Calculations with PBE in GPAW 26.7.0 gave the maximum gap near the Fermi level and distance to the site's neighbours of the 18 point defects in crystals that contain tellurium listed here.

| crystal | crystal structure | defect | max. gap near the Fermi level (eV) | mean distance to neighbours (Å) |
|---|---|---|---|---|
| SnSb2Te4 | – | 25% P, sheet | 0.470 | 2.855 |
| Ge2SnTe2Se | P3m1 | Cl-doped, cell of 24 atoms | 0.214 | 2.858 |
| CdTe | C2 | Bi-doped, −1.5% biaxial strain in the (10-10) plane, cell of 24 atoms | 0.340 | 3.130 |
| GeTe | – | 12.5% Sb, sheet | 0.473 | 2.963 |
| Zn5Te3Se2 | R3m | In-doped, cell of 30 atoms | 0.594 | 2.867 |
| Pb2TeS | R-3m | 25% Se, −1.5% biaxial strain in the (0001) plane | 0.309 | 3.068 |
| GeSnTeSe | R3m | 14.3% Br | 0.446 | 3.161 |
| InTeI | – | 25% Sb, sheet | 1.429 | 2.940 |
| Cs3TeF | Pm-3m | As-doped, cell of 35 atoms | 1.260 | 4.168 |
| AlAgTe2 | I-42d | 25% Hg | 0.541 | 2.981 |
| PtTe2 | – | Ta-doped, sheet, cell of 36 atoms | 0.301 | 2.833 |
| GeBiSbTe4 | – | 25% As, sheet | 0.585 | 2.983 |
| Zn4Te2SeS | Amm2 | 6.25% Cu | 0.640 | 2.500 |
| ZnCdTeSe | R3m | Cl-doped, cell of 28 atoms | 0.567 | 2.788 |
| BiTeI | – | 8.33% Si, sheet | 0.550 | 2.952 |
| K2Te | antifluorite | I-doped, cell of 24 atoms | 1.870 | 3.757 |
| Cu3TeS3Cl | Cm | Se-doped, +0.5% biaxial strain in the (11-20) plane, cell of 32 atoms | 0.598 | 2.384 |
| Ga2CdTe4 | I-4 | Li-doped, cell of 35 atoms | 1.189 | 2.772 |

Between the distance to the site's neighbours and the maximum gap near the Fermi level, the table revealed no consistent tendency.